## Calculated change in volume per atom, maximum gap near the Fermi level and distance to the site's neighbours for silver-doped crystals that contain oxygen

This table holds calculated change in volume per atom, maximum gap near the Fermi level and distance to the site's neighbours for 9 silver-doped crystals that contain oxygen. The method was r2SCAN, and the program VASP 6.6.1.

| crystal | crystal structure | defect | change in volume (%) | max. gap near the Fermi level (eV) | mean distance to neighbours (Å) |
|---|---|---|---|---|---|
| SiO2 | P4_2/mnm | Ag-doped, cell of 24 atoms | 5.97 | 4.29 | 1.986 |
| Sr2MgSO6 | Fm-3m | Ag-doped, cell of 40 atoms | 3.87 | 2.76 | 2.206 |
| MgO | rock salt | Ag-doped, cell of 32 atoms | 2.80 | 3.55 | 2.233 |
| Mg2Zn3O5 | R3m | Ag-doped, cell of 30 atoms | 1.88 | 1.35 | 2.211 |
| Mg4ZnO5 | R-3m | Ag-doped, cell of 40 atoms | 1.69 | 2.63 | 2.247 |
| ZrO2 | P2_1/c | Ag-doped, cell of 24 atoms | 0.85 | 3.02 | 2.224 |
| MgCd3O4 | Amm2 | Ag-doped, cell of 32 atoms | 0.78 | 0.42 | 2.237 |
| Na2Ta4O11 | R-3c | Ag-doped, cell of 34 atoms | 0.19 | 3.34 | 2.644 |
| TiSnO3 | P4mm | Ag-doped, cell of 30 atoms | -1.67 | 0.97 | 2.566 |

A larger distance to the site's neighbours mostly goes together with a smaller change in volume per atom in this table. One departure from this concerns Ag-doped MgO and Ag-doped Mg2Zn3O5. Although the distance to the site's neighbours of Ag-doped MgO is larger, at 2.233 Å against 2.211 Å, its change in volume per atom is larger, at 2.80 % against 1.88 %. The distance to the site's neighbours ranges from 1.986 Å for Ag-doped SiO2 to 2.644 Å for Ag-doped Na2Ta4O11.